Table of Young's modulus, elastic constant C13 and longitudinal speed of sound for crystals that contain phosphorus

The table lists Young's modulus, elastic constant C13 and longitudinal speed of sound for 12 crystals that contain phosphorus, calculated with PET-OMat-S in UPET.

| crystal | Young's modulus (GPa) | C13 (GPa) | longitudinal speed of sound (km/s) |
|---|---|---|---|
| LiBePS4 (I-4) | 52 | 30 | 5.48 |
| Li2AlPTe (P4/mmm) | 56 | 8 | 4.60 |
| In4SbAsP2 (P-4m2) | 63 | 37 | 4.00 |
| In4As3P (I-42m) | 70 | 38 | 4.10 |
| In7AsP6 (R3m) | 76 | 30 | 4.54 |
| Al3Ga2As4P (R3m) | 102 | 31 | 5.52 |
| Al7As3P4 (R3m) | 109 | 38 | 6.76 |
| GaP (wurtzite) | 118 | 31 | 5.92 |
| CrGaP (P-62m) | 122 | 85 | 5.67 |
| AlB2AsP2 (I-4m2) | 199 | 74 | 8.22 |
| B6Sb5P (P3m1) | 200 | 38 | 6.21 |
| Ta2CrMoP4 (P3m1) | 297 | 146 | 6.28 |

Young's modulus ranges from 52 GPa for LiBePS4 to 297 GPa for Ta2CrMoP4. On the whole, Young's modulus follows elastic constant C13. Entries with a higher elastic constant C13 mostly show a higher Young's modulus. Compare In4As3P (elastic constant C13 38 GPa, Young's modulus 70 GPa) with GaP (elastic constant C13 31 GPa, Young's modulus 118 GPa). Here the crystal with the higher elastic constant C13 has the lower Young's modulus. Of the crystals in the table, 3 contain indium. Their mean Young's modulus is 70 GPa, compared with 139 GPa for the others.